Calculated electron affinity, band gap and ionisation energy of films that contain magnesium

The table below lists the calculated electron affinity, band gap and ionisation energy of 14 films that contain magnesium. All values were obtained with PBE0@PBE in GPAW 26.7.0. Structural relaxation had been done separately, with PBEsol, prior to the calculations reported here.

```
crystal,crystal structure,film,electron affinity (eV),band gap (eV),ionisation energy (eV)
Mg4Be2Ge3(111),–,"11 Å, Be at the surface",4.045,1.399,5.44
KMgSb(10-10),P6_3mc,8.3 Å,1.365,1.958,3.32
Mg6Te5Se(10-10),P-3m1,7.1 Å,2.686,2.366,5.05
MgGeSe3(11-20),R3c,6.6 Å,3.980,2.894,6.87
Sr2MgH6(10-10),P-3m1,14.1 Å,0.707,3.126,3.83
MgCdTe2(110),I-42d,9.1 Å,3.005,3.423,6.43
Mg2PCl(11-20),P-6m2,4.5 Å,2.691,3.506,6.20
Mg2CdO3(110),I4/mmm,6.7 Å,2.550,3.563,6.11
MgZnSe2(11-20),P3m1,6.1 Å,2.818,4.198,7.02
MgGeN2(010),Pna2_1,16.6 Å,2.516,4.268,6.78
MgZnSeS(11-20),P3m1,7.9 Å,2.837,4.416,7.25
MgSiN2(110),I-42d,9.8 Å,1.965,4.671,6.64
MgTa2O6(001),P4_2/mnm,9.2 Å,3.929,5.316,9.25
MgWO4(110),I4_1/amd,9.5 Å,2.479,6.357,8.84
```

At the upper end of the band gap column stands MgWO4(110) with 6.357 eV. At the lower end stands Mg4Be2Ge3(111) with 1.399 eV. When the crystals are compared pairwise, the one with the larger band gap mostly has the higher ionisation energy too. Not every pair follows the rule. For Mg2CdO3(110) the band gap is 3.563 eV and for MgGeSe3(11-20) it is 2.894 eV, yet the ionisation energy of Mg2CdO3(110) (6.11 eV) is lower than that of MgGeSe3(11-20) (6.87 eV). Averaged over the 3 crystals that contain oxygen, the band gap is 5.079 eV. For the remaining crystals the average is 3.293 eV.